**A table of calculated defect formation energy and outward shift of the neighbours for point defects in crystals that contain tin**

We calculated the defect formation energy and outward shift of the neighbours of 18 point defects in crystals that contain tin with SevenNet-0+D3(BJ), using SevenNet 0.13.0, and collected the results in the table below.

```
crystal     crystal structure                                                                 defect  defect formation energy (eV)  mean outward shift of neighbours (Å)
SiSn7                   P-43m                   Sn vacancy (next to 1 Si and 3 Sn), cell of 31 atoms                         0.902                                −0.465
Si2GeSn3N8                 C2                      Si-on-Sn antisite (site 2 of 2), cell of 28 atoms                        −3.121                                −0.273
TiSnS4                  P-3m1                                           Sn vacancy, cell of 23 atoms                         3.342                                −0.256
HfSi2SnO8               I-4m2                              O vacancy (3-fold site), cell of 35 atoms                         5.628                                −0.109
Sn2Se3S                  P3m1                      S-on-Sn antisite (next to 6 Se), cell of 24 atoms                         2.106                                −0.041
MgSn3O4                P2_1/m                              O vacancy (site 1 of 4), cell of 31 atoms                         3.635                                −0.004
SnO2                     Pbca                                           Sn vacancy, cell of 47 atoms                        11.007                                 0.008
Ba2TiSnO6               Fm-3m                                            O vacancy, cell of 29 atoms                         3.877                                 0.025
HfSnSe3S                 P3m1                      Sn-on-Se antisite (site 2 of 3), cell of 24 atoms                         1.856                                 0.033
SnSe2               CdI2 type                                    Sn-on-Se antisite, cell of 27 atoms                         1.686                                 0.040
GeSn3O8                  Cmmm                             Sn vacancy (site 2 of 2), cell of 23 atoms                        11.863                                 0.069
Pt2SnS6                 P-3m1                              S vacancy (site 3 of 3), cell of 35 atoms                         1.018                                 0.085
GeSnSe3S                 P3m1                                    Sn-on-Ge antisite, cell of 24 atoms                        −0.465                                 0.099
MgZnSn2O6                  R3                                           Zn vacancy, cell of 39 atoms                         5.325                                 0.107
BaSn2PbO6                Amm2                                           Sn vacancy, cell of 29 atoms                         7.311                                 0.192
SnSeS                  P2_1/m  Se vacancy, +1.6% biaxial strain in the (100) plane, cell of 23 atoms                         0.930                                 0.224
Cs2SnCl6                Fm-3m                                           Cl vacancy, cell of 35 atoms                         1.725                                 0.252
TiSn2Se2S4               P3m1                            Se vacancy (next to 3 Ti), cell of 35 atoms                         1.911                                 0.270
```

We found no systematic connection between the defect formation energy and the outward shift of the neighbours here. Grouping the crystals showed a mean outward shift of the neighbours of −0.282 Å for the 3 that contain silicon, against 0.074 Å for all others.